This table covers 10 antimony-doped crystals. Its columns give the substitution energy and change in volume per atom, computed with PET-OMat-S using UPET.

| crystal | crystal structure | defect | substitution energy (eV) | change in volume (%) |
|---|---|---|---|---|
| S | P3_121 | Sb-doped, cell of 27 atoms | 0.37 | 3.871 |
| Ni3Sn2S2 | R-3m | Sb-doped, cell of 28 atoms | 0.50 | 0.027 |
| Si | R-3 | Sb-doped, cell of 32 atoms | 0.57 | 2.016 |
| SiGe | P-6m2 | Sb-doped, cell of 32 atoms | 0.76 | 1.996 |
| Zn6TeS5 | P3m1 | Sb-doped, cell of 36 atoms | 3.00 | 2.850 |
| Si3Ge3N8 | Cc | Sb-doped, cell of 28 atoms | 3.13 | 3.163 |
| Rb2TiCl6 | Fm-3m | Sb-doped, cell of 36 atoms | 4.28 | 2.091 |
| SiO2 | P4_12_12 | Sb-doped, cell of 24 atoms | 5.99 | 6.625 |
| Mg2SiO4 | P-3m1 | Sb-doped, cell of 42 atoms | 6.32 | 3.038 |
| TiN | rock salt | Sb-doped, cell of 54 atoms | 7.75 | 1.537 |

Does the substitution energy follow the change in volume per atom? In this table, not in any clear way. Sb-doped SiO2 has the largest change in volume per atom here, 6.625 %. Sb-doped Ni3Sn2S2 has the smallest, 0.027 %. We treat the defects as neutral. Each energy assumes the atoms come from or go to the pure elements.